### Mean nearest-neighbour distance and surface energy across films that contain tungsten

The table below lists the mean nearest-neighbour distance and surface energy of 7 films that contain tungsten, all calculated with PET-OMat-S in UPET.

```json
[
  {"crystal": "WSi2(101)", "crystal structure": "I4/mmm", "film": "6.0 Å", "mean nearest-neighbour distance (Å)": 2.564, "surface energy (J/m²)": 2.1},
  {"crystal": "NbAl6W(010)", "crystal structure": "C2/m", "film": "7.7 Å", "mean nearest-neighbour distance (Å)": 2.668, "surface energy (J/m²)": 1.8},
  {"crystal": "Ir3W(10-11)", "crystal structure": "P6_3/mmc", "film": "6.4 Å", "mean nearest-neighbour distance (Å)": 2.643, "surface energy (J/m²)": 3.1},
  {"crystal": "VW2N3(010)", "crystal structure": "Amm2", "film": "4.3 Å", "mean nearest-neighbour distance (Å)": 2.060, "surface energy (J/m²)": 2.3},
  {"crystal": "W2Mo(010)", "crystal structure": "Fmmm", "film": "6.8 Å", "mean nearest-neighbour distance (Å)": 2.683, "surface energy (J/m²)": 3.1},
  {"crystal": "Nb2WCN2(010)", "crystal structure": "Amm2", "film": "4.4 Å", "mean nearest-neighbour distance (Å)": 2.123, "surface energy (J/m²)": 2.7},
  {"crystal": "WSiGe(110)", "crystal structure": "I4mm", "film": "9.3 Å", "mean nearest-neighbour distance (Å)": 2.574, "surface energy (J/m²)": 1.7}
]
```

The mean nearest-neighbour distance ranges from 2.060 Å for VW2N3(010) up to 2.683 Å for W2Mo(010). For these crystals, knowing the surface energy doesn't tell you much about the mean nearest-neighbour distance.